## Distance to the site's neighbours and maximum gap near the Fermi level for a set of point defects in crystals that contain molybdenum

This table contains calculated values of distance to the site's neighbours and maximum gap near the Fermi level for 13 point defects in crystals that contain molybdenum. All calculations were done in the unnamed plane-wave code using PBE+D3(BJ).

```json
[
  {"crystal": "WMoSe2S2", "crystal structure": "P-6m2", "defect": "Bi-doped, cell of 24 atoms", "mean distance to neighbours (Å)": 2.85, "max. gap near the Fermi level (eV)": 0.71},
  {"crystal": "Mo4Te3Se2S3", "crystal structure": "Cm", "defect": "I-doped, cell of 24 atoms", "mean distance to neighbours (Å)": 2.77, "max. gap near the Fermi level (eV)": 0.51},
  {"crystal": "MoTe4Br", "crystal structure": "P-1", "defect": "P-doped, cell of 24 atoms", "mean distance to neighbours (Å)": 2.63, "max. gap near the Fermi level (eV)": 0.52},
  {"crystal": "Mo4TeSe4S3", "crystal structure": "Cm", "defect": "Br-doped, cell of 24 atoms", "mean distance to neighbours (Å)": 2.60, "max. gap near the Fermi level (eV)": 0.37},
  {"crystal": "Mo4SeS7", "crystal structure": "Cm", "defect": "14.3% Cl", "mean distance to neighbours (Å)": 2.53, "max. gap near the Fermi level (eV)": 0.45},
  {"crystal": "Mo4Se5S3", "crystal structure": "Cm", "defect": "W-doped, cell of 24 atoms", "mean distance to neighbours (Å)": 2.50, "max. gap near the Fermi level (eV)": 0.75},
  {"crystal": "WMo3S8", "crystal structure": "Cm", "defect": "Sc-doped, cell of 48 atoms", "mean distance to neighbours (Å)": 2.49, "max. gap near the Fermi level (eV)": 0.41},
  {"crystal": "MoSe2", "crystal structure": "R3m", "defect": "7.14% Cl, −0.75% biaxial strain in the (0001) plane", "mean distance to neighbours (Å)": 2.48, "max. gap near the Fermi level (eV)": 0.74},
  {"crystal": "WMoTe2Se2", "crystal structure": "P3m1", "defect": "S-doped, cell of 24 atoms", "mean distance to neighbours (Å)": 2.41, "max. gap near the Fermi level (eV)": 0.50},
  {"crystal": "MoS2", "crystal structure": "P6_3/mmc", "defect": "W-doped, +0.75% biaxial strain in the (0001) plane, cell of 24 atoms", "mean distance to neighbours (Å)": 2.41, "max. gap near the Fermi level (eV)": 0.76},
  {"crystal": "W3MoS8", "crystal structure": "Imm2", "defect": "Re-doped, cell of 24 atoms", "mean distance to neighbours (Å)": 2.39, "max. gap near the Fermi level (eV)": 0.47},
  {"crystal": "MoSeS", "crystal structure": "P-6m2", "defect": "V-doped, cell of 24 atoms", "mean distance to neighbours (Å)": 2.36, "max. gap near the Fermi level (eV)": 0.56},
  {"crystal": "WMoS4", "crystal structure": "P-6m2", "defect": "25% V", "mean distance to neighbours (Å)": 2.34, "max. gap near the Fermi level (eV)": 0.69}
]
```

No clear relation between the distance to the site's neighbours and the maximum gap near the Fermi level can be seen in this table.